The table below gives the outward shift of the neighbours and defect formation energy of 7 oxygen vacancies. All values were obtained from SevenNet-l3i5 calculations carried out in SevenNet.

| crystal | crystal structure | defect | mean outward shift of neighbours (Å) | defect formation energy (eV) |
|---|---|---|---|---|
| SiO2 | Ima2 | O vacancy (site 1 of 3), cell of 35 atoms | −0.31 | 5.3 |
| PdN2O6 | – | O vacancy (site 1 of 3), sheet, cell of 35 atoms | −0.02 | 0.7 |
| MgZn2O3 | P3m1 | O vacancy (site 4 of 6), cell of 35 atoms | −0.24 | 4.0 |
| ZrHfO4 | Pc | O vacancy (site 1 of 4), cell of 23 atoms | −0.01 | 6.6 |
| La2Ti2O7 | Cmc2_1 | O vacancy (site 1 of 7), cell of 43 atoms | −0.02 | 4.9 |
| Zn2SiO4 | I-42d | O vacancy, cell of 27 atoms | −0.13 | 5.2 |
| NbSbO5 | Cc | O vacancy (next to 1 Nb and 2 Sb), cell of 27 atoms | 0.12 | 2.8 |

The largest outward shift of the neighbours in the table is that of the O vacancy in NbSbO5 (0.12 Å), and the smallest is that of the O vacancy in SiO2 (−0.31 Å). The defect formation energy gives no useful indication of the outward shift of the neighbours for the crystals listed here. The energies given are for neutral defects, with the pure elements serving as the source and sink of atoms.